Films with (11-20) faces compared by work function, net spin moment per atom and density of states near the Fermi level

For 7 films with (11-20) faces the table gives work function, net spin moment per atom and density of states near the Fermi level, each value calculated at the PBEsol level with SIESTA. All crystal structures had been relaxed with PBE before these calculations were run.

| crystal | crystal structure | film | work function (eV) | net moment per atom (μB) | DOS within 0.2 eV of the Fermi level (states/eV per atom) |
|---|---|---|---|---|---|
| Fe3Co2Ni(11-20) | P-3m1 | 8.0 Å | 4.59 | 2.1 | 0.864 |
| MnCoGe(11-20) | P6_3/mmc | 4.1 Å | 4.50 | 1.4 | 0.868 |
| FeSb(11-20) | NiAs type | 6.0 Å | 4.35 | 1.1 | 1.628 |
| TiMnSbAs(11-20) | P3m1 | 7.5 Å | 4.42 | 1.0 | 0.713 |
| CoCu(11-20) | WC type | 7.5 Å | 4.17 | 0.8 | 1.138 |
| CoNiRu(11-20) | P3m1 | 6.5 Å | 4.32 | 0.8 | 1.538 |
| AlCoAg(11-20) | P3m1 | 7.0 Å | 4.12 | 0.5 | 0.808 |

Fe3Co2Ni(11-20) comes out with the largest work function in the table, 4.59 eV, while AlCoAg(11-20) has the smallest, 4.12 eV. There is a tendency here: where the net spin moment per atom is larger, the work function is usually larger too. The tendency does not hold for every pair. FeSb(11-20) has the larger net spin moment per atom (1.1 μB against 1.0 μB for TiMnSbAs(11-20)), yet its work function of 4.35 eV is smaller than that of TiMnSbAs(11-20), at 4.42 eV.